# The mean nearest-neighbour distance and density of states near the Fermi level of crystals of space group Amm2

My calculations with r2SCAN in VASP 6.6.1 gave the mean nearest-neighbour distance and density of states near the Fermi level of the 9 crystals of space group Amm2 shown in the table.

```
crystal,mean nearest-neighbour distance (Å),DOS within 0.2 eV of the Fermi level (states/eV per atom)
TiAl2CoNi2,2.42,0.595
Al4PN3,1.96,0.020
CdAu2GeTe4,2.70,0.391
PtWMo2,2.79,0.767
CoNi2Pd3,2.55,0.959
NbW3Mo2,2.74,0.416
CdAu2GeS4,2.31,0.164
Ga3InAsN3,2.03,0.056
TaWMo,2.76,0.443
```

As far as I can see, the density of states near the Fermi level tends to be higher where the mean nearest-neighbour distance is larger, with some exceptions. I noticed at least one case that does not fit. With 2.76 Å, the mean nearest-neighbour distance of TaWMo is larger than the 2.55 Å of CoNi2Pd3, but the density of states near the Fermi level of TaWMo is lower, at 0.443 states/eV per atom against 0.959 states/eV per atom. I found the largest mean nearest-neighbour distance for PtWMo2, at 2.79 Å, while the smallest belongs to Al4PN3, at 1.96 Å. Calculations like these do not show whether all of these crystals can actually be made, and some of them exist only on paper.